### Computed formation energy and volume per atom across crystals that contain silicon

Below are 14 crystals that contain silicon with their formation energy and volume per atom, as calculated in UPET 0.3.1 with PET-MAD-S 1.6. Keep in mind that the mean atomic mass is worked out from the formula alone.

```
crystal	structure	mean atomic mass (u)	formation energy (eV/atom)	volume per atom (Å³)
HfSi2Ge3N8	C2	40.33	-0.71	11.16
Si2Ge3C5	Cm	33.41	0.28	11.41
SrAlSi	P-6m2	47.56	-0.48	24.83
NaSi	CsCl type	25.54	0.46	20.35
Hf3TaSiGe	Aem2	136.19	-0.68	18.09
Si2Ge3Pb	C222	80.21	0.15	24.45
ZrRuSi	P-62m	73.46	-1.01	15.85
LaSi	Pnma	83.50	-0.82	25.48
Si3GeSn2	P3m1	65.72	0.12	25.33
Na2SrSiS4	P-42c	36.24	-1.41	25.62
TiTaSi4	C2/m	56.86	-0.45	14.34
Si3Pb	Fmm2	72.86	0.36	26.01
Ti5W3Si6Ge2	Pmm2	69.04	-0.27	14.97
HfSi4GeN8	P1	33.97	-1.02	10.70
```

NaSi comes out with the highest formation energy, at 0.46 eV/atom, while Na2SrSiS4 has the lowest formation energy, at −1.41 eV/atom. In this table the formation energy and the volume per atom do not seem to be related in any clear way.